# Calculated ionisation energy, electron affinity and band gap of films with (11-20) faces

Using CP2K with optB88-vdW, we computed the ionisation energy, electron affinity and band gap for a set of 18 films with (11-20) faces, listed in the table that follows. We took structures that had already been relaxed with PBEsol.

| crystal | crystal structure | film | ionisation energy (eV) | electron affinity (eV) | band gap (eV) |
|---|---|---|---|---|---|
| SrAlGeH(11-20) | P3m1 | 4.2 Å | 3.84 | 3.349 | 0.486 |
| Al2SbAs(11-20) | R3m | 12.6 Å | 5.20 | 4.382 | 0.815 |
| AlTlAsP(11-20) | P3m1 | 6.2 Å | 5.56 | 4.744 | 0.818 |
| GaBSb2(11-20) | P3m1 | 4.0 Å | 5.21 | 4.302 | 0.910 |
| Mg3P2(11-20) | P-3m1 | 12.4 Å | 4.57 | 3.652 | 0.922 |
| GaInS3(11-20) | R3c | 6.4 Å | 6.38 | 5.329 | 1.054 |
| AlGa4As3P2(11-20) | R3m | 7.9 Å | 5.33 | 4.234 | 1.099 |
| Al2GaP3(11-20) | P3m1 | 7.7 Å | 5.81 | 4.378 | 1.429 |
| Ga3In2As5(11-20) | R3m | 4.1 Å | 5.16 | 3.649 | 1.513 |
| HfTeO(11-20) | P3m1 | 7.1 Å | 5.77 | 4.247 | 1.524 |
| AgInTe2(11-20) | R-3m | 4.2 Å | 5.45 | 3.683 | 1.771 |
| Al3Ga2B5N10(11-20) | – | 7 Å, Ga at the surface | 5.47 | 3.462 | 2.007 |
| AlBN2(11-20) | – | 7 Å, Al at the surface | 5.21 | 2.756 | 2.450 |
| Zn5SeS4(11-20) | R3m | 5.7 Å | 6.23 | 3.778 | 2.454 |
| LaYO3(11-20) | P3m1 | 7.6 Å | 4.39 | 1.649 | 2.742 |
| SnC(11-20) | wurtzite | 3.6 Å, H-capped | 5.69 | 1.629 | 4.058 |
| BaCaF4(11-20) | R-3m | 8.3 Å | 6.72 | 1.102 | 5.617 |
| KLuF4(11-20) | R-3m | 3.9 Å | 7.45 | 1.565 | 5.889 |

The band gap and the electron affinity pull in opposite directions. A larger band gap usually means a smaller electron affinity. Compare Al2GaP3(11-20) with SrAlGeH(11-20): the band gap is larger for Al2GaP3(11-20) (1.429 eV against 0.486 eV), while the electron affinity is larger (4.378 eV against 3.349 eV). At the top of the range, the electron affinity of GaInS3(11-20) is largest, at 5.329 eV. At the bottom sits BaCaF4(11-20), with 1.102 eV. The mean electron affinity is 4.226 eV among the 6 crystals that contain gallium and 3.045 eV among the rest.